In the table that follows, 13 crystals of four elements are listed together with their density of states near the Fermi level and density, as calculated with PBE in Quantum ESPRESSO 7.5.

\begin{tabular}{lrrr}
\hline
crystal & structure & DOS within 0.2 eV of the Fermi level (states/eV per atom) & density (g/cm³) \\
\hline
Rb4CuPBr3 & P-6m2 & 0.2 & 2.96 \\
ScTiCN & R3m & 0.1 & 4.54 \\
Sr2ScVO6 & P4/mmm & 0.1 & 4.82 \\
Ti4ZnGeC2 & P-6m2 & 0.5 & 5.37 \\
GaCdGeH & P3m1 & 0.2 & 5.74 \\
Zr3CoNi2Si3 & P3m1 & 0.6 & 5.88 \\
Ti3Co3Si2Ge & P-6 & 0.8 & 6.28 \\
La2VCrO6 & P4/mmm & 0.3 & 6.63 \\
NbPtTe2Se2 & P2/m & 0.6 & 7.31 \\
BaMgTa2N4 & I-4m2 & 0.3 & 8.90 \\
Ti2TaPd3Ge3 & Amm2 & 0.5 & 9.43 \\
ZrHfHg2Si2 & P-3m1 & 0.7 & 10.58 \\
TiTaPtRu & Pmmm & 1.0 & 13.84 \\
\hline
\end{tabular}

A mean density of states near the Fermi level of 0.7 states/eV per atom is obtained for the 3 crystals that contain silicon, as compared with 0.4 states/eV per atom for the others. The density of states near the Fermi level tends to be higher where the density is higher. The tendency does not hold for BaMgTa2N4 and Zr3CoNi2Si3. Here BaMgTa2N4 has the higher density (8.90 g/cm³, against 5.88 g/cm³ for Zr3CoNi2Si3), but its density of states near the Fermi level, 0.3 states/eV per atom, is lower than the 0.6 states/eV per atom found for Zr3CoNi2Si3. A similar exception is presented by Ti2TaPd3Ge3 relative to Ti3Co3Si2Ge. The density of Ti2TaPd3Ge3 is higher (9.43 g/cm³ against 6.28 g/cm³), while its density of states near the Fermi level is lower, with 0.5 states/eV per atom compared with 0.8 states/eV per atom. With PBE, the calculated volumes usually exceed the measured values slightly, which makes the densities slightly too low.